# Table of band gaps for crystals that contain sodium

The following table collects the calculated band gaps of 14 crystals that contain sodium. The calculations were carried out in FLEUR MaX-R8.1 at the WC level. Structural relaxation preceded the calculations and was carried out with PBEsol. Mean atomic masses are included for reference. They are fixed by the formula and are not calculated quantities.

| crystal | structure | mean atomic mass (u) | band gap (eV) |
|---|---|---|---|
| NaAu5 | P6/mmm | 168.0 | 0.000 |
| NaAu2Sb | Heusler | 134.7 | 0.000 |
| NaPb | P4/mmm | 115.1 | 0.000 |
| NaNiTe2 | C2/c | 84.2 | 0.000 |
| Na3Bi | P6_3/mmc | 69.5 | 0.000 |
| CsNaS | P4/nmm | 62.7 | 2.547 |
| Na2Li4HgPb | P4/mmm | 60.2 | 0.000 |
| Cs2NaYCl6 | Fm-3m | 59.0 | 5.046 |
| NaInS2 | R-3m | 50.5 | 1.791 |
| NaCu3S2 | C2/m | 46.3 | 0.258 |
| Na6LiAuS4 | C2/m | 39.2 | 2.401 |
| NaSbO3 | R-3 | 38.5 | 2.838 |
| Na2PtH4 | I4/mmm | 35.0 | 2.076 |
| NaF | rock salt | 21.0 | 6.283 |

Crystals with a larger band gap tend to have a lower mean atomic mass. Of CsNaS and NaCu3S2, it is CsNaS that has the larger band gap (2.547 eV, against 0.258 eV for NaCu3S2). Its mean atomic mass, however, is higher: 62.7 u against 46.3 u.